Notes on volume per atom, density and band gap in crystals that contain tellurium

Table of volume per atom, density and band gap, calculated with WC in ABINIT 10.8.3, covering 13 crystals that contain tellurium.

| crystal | volume per atom (Å³) | density (g/cm³) | band gap (eV) |
|---|---|---|---|
| Nb3Au2TeS6 (P-62m) | 18.71 | 7.3 | 0.00 |
| ZnHg3TeSe2S (Pm) | 27.74 | 7.4 | 0.00 |
| SrHfSb2Te2 (P4mm) | 27.67 | 7.6 | 0.00 |
| Nb3Ag2TeS6 (Amm2) | 19.03 | 5.9 | 0.00 |
| SnTe (rock salt) | 31.12 | 6.6 | 0.00 |
| GeTe (rock salt) | 25.91 | 6.4 | 0.17 |
| LiInTe2 (P3m1) | 29.23 | 5.4 | 0.35 |
| LiAlTe2 (P3m1) | 26.12 | 4.6 | 0.57 |
| ZnTe (P6_3mc) | 28.00 | 5.7 | 1.23 |
| Rb2Te (antifluorite) | 50.72 | 3.3 | 1.95 |
| K2Te (antifluorite) | 44.60 | 2.6 | 2.18 |
| Li2Te (antifluorite) | 22.53 | 3.5 | 2.32 |
| KLiTe (P4/nmm) | 29.36 | 3.3 | 2.45 |

In crystals whose density is higher, the band gap is mostly smaller. Against the trend, Li2Te has a band gap of 2.32 eV, larger than the 1.95 eV of Rb2Te, even though its density of 3.5 g/cm³ is higher than the 3.3 g/cm³ of Rb2Te. For the 3 entries that contain sulfur, the mean density comes to 6.9 g/cm³, against 4.9 g/cm³ for the others. Of all entries, SrHfSb2Te2 shows the highest density (7.6 g/cm³) and K2Te the lowest (2.6 g/cm³).